## Crystals that contain fluorine and their volume per atom, static permittivity and minimum optical phonon frequency

The table lists 8 crystals that contain fluorine. For each crystal it gives the volume per atom, static permittivity and minimum optical phonon frequency. All values were calculated with PBE+D3(BJ) in VASP.

```
crystal           structure  volume per atom (Å³)  static relative permittivity  min. optical phonon at Γ (cm⁻¹)
SbOF                   Pnma                16.436                         19.73                             39.0
RbCdF3     cubic perovskite                17.869                         14.19                             62.3
NaAsNF                  R3m                12.882                         12.91                            104.0
CsNaF2                 R-3m                19.295                          9.29                             80.3
RbZnF3     cubic perovskite                14.387                          8.28                            116.7
BiF5                   I4/m                15.618                          7.05                             96.8
ZrHfCl4F4                P2                22.483                          5.32                             30.5
MgF2              CdI2 type                11.988                          4.15                            318.0
```

Of all crystals here, MgF2 has the highest minimum optical phonon frequency. Its value is 318.0 cm⁻¹. The lowest minimum optical phonon frequency is that of ZrHfCl4F4, at 30.5 cm⁻¹. The volume per atom mostly falls as the minimum optical phonon frequency grows. A few crystals may break this pattern. CsNaF2 and SbOF go against this tendency. CsNaF2 has the higher minimum optical phonon frequency, 80.3 cm⁻¹ against 39.0 cm⁻¹. Yet its volume per atom is larger, 19.295 Å³ against 16.436 Å³.